Table of shear modulus, density, bulk modulus and mean nearest-neighbour distance for crystals that contain platinum

The table lists the shear modulus, density, bulk modulus and mean nearest-neighbour distance of 11 crystals that contain platinum, calculated with EAM in LAMMPS.

```
crystal,shear modulus (GPa),density (g/cm³),bulk modulus (GPa),mean nearest-neighbour distance (Å)
Al5CoPt (Cm),44.11,6.11,107.0,2.7030
Fe2NiCu4Pt (Amm2),48.65,10.98,138.8,2.5088
Fe2Co2Ni2PdPt (Pmmm),53.37,11.21,167.3,2.5554
Fe2Ni4PdPt (Amm2),52.06,11.29,168.4,2.5114
Cu3Ag2Pt (Cm),38.81,11.73,132.2,2.6666
Co3Pt (Cu3Au type),54.65,13.02,193.4,2.5598
CoCu2Pt (P4mm),50.77,13.04,149.6,2.5320
FeCoNi2Pd2Pt2 (Pmmm),56.24,13.48,202.1,2.6048
Fe2Co3Pt3 (P4mm),53.92,14.65,194.7,2.5001
Cu3Pt2 (R-3m),44.56,14.70,156.1,2.5824
TiPt4Mo (F-43m),56.44,15.90,201.8,2.7212
```

Crystals with a higher bulk modulus mostly have a higher density as well. One exception is Fe2Ni4PdPt compared with CoCu2Pt. Its bulk modulus is higher (168.4 GPa against 149.6 GPa), while its density is lower (11.29 g/cm³ against 13.04 g/cm³). TiPt4Mo tops the table in density with 15.90 g/cm³. Al5CoPt sits at the bottom with 6.11 g/cm³.